For 10 crystals that contain molybdenum, the mean nearest-neighbour distance and density were computed with PET-OMat-S, using UPET 0.3.1. The results are given in the table.

```
crystal,mean nearest-neighbour distance (Å),density (g/cm³)
Li5MoP2N (P4/mmm),2.1636,3.04
Li2Cu2MoS4 (I-42m),2.3423,3.67
Hf3MoSi4 (Pm),2.5551,9.45
MoSiGe (P2_1/m),2.5557,7.17
NiCuMo (P3m1),2.5566,9.26
Zr3VRuMoSi3 (Pm),2.5999,6.80
WMo (Ama2),2.6024,14.31
Nb2V3Mo3 (Pmm2),2.6494,8.38
WMo2 (I4/mmm),2.7441,13.07
NbWMo (P3m1),2.7763,12.40
```

The density and the mean nearest-neighbour distance tend to go together in this table: a higher density usually comes with a larger mean nearest-neighbour distance. Compare Hf3MoSi4 with Zr3VRuMoSi3. Although Hf3MoSi4 has the higher density (9.45 g/cm³ versus 6.80 g/cm³), its mean nearest-neighbour distance of 2.5551 Å is smaller than the 2.5999 Å of Zr3VRuMoSi3. Of all the crystals listed, NbWMo has the largest mean nearest-neighbour distance, at 2.7763 Å. The smallest value belongs to Li5MoP2N, at 2.1636 Å.